## Longitudinal speed of sound, formation energy and volume per atom of crystals of three elements

This table holds 12 crystals of three elements. Each row gives the longitudinal speed of sound, formation energy and volume per atom, calculated with SevenNet-0 in SevenNet 0.13.0.

```
crystal   structure  longitudinal speed of sound (km/s)  formation energy (eV/atom)  volume per atom (Å³)
Al2TeS2      I4_1md                               3.590                     -0.9221                26.494
HgSbSe2        R-3m                               2.878                     -0.1252                25.923
Ag2CS3       Cmc2_1                               2.747                      0.1159                20.685
ZrNiSi2      Pmn2_1                               5.911                     -0.6462                14.431
SiCO4         F-43m                              11.628                     -1.7385                13.686
Mn5CoSi6       Immm                               7.507                     -0.3191                13.681
BeNiPt2      P4/mmm                               4.600                     -0.4164                12.779
MgZn4O5       I-4m2                               6.015                     -1.7023                12.396
MgZn5O6          R3                               6.077                     -1.6722                12.381
ZrHfN2       P4/nmm                               6.173                     -1.7495                12.001
Co3PbC        Pm-3m                               4.270                      0.2487                11.895
Hf3MoN4       P-6m2                               5.434                     -1.3672                11.253
```

Crystals with a higher longitudinal speed of sound mostly have a lower formation energy. An exception is Mn5CoSi6 against Hf3MoN4: Mn5CoSi6 has the higher longitudinal speed of sound of the two (7.507 km/s against 5.434 km/s), yet its formation energy of -0.3191 eV/atom is higher than that of Hf3MoN4 (-1.3672 eV/atom). A similar longitudinal speed of sound does not mean a similar formation energy. ZrNiSi2 has 5.911 km/s and MgZn4O5 has 6.015 km/s, but the formation energy is -0.6462 eV/atom for ZrNiSi2 and -1.7023 eV/atom for MgZn4O5.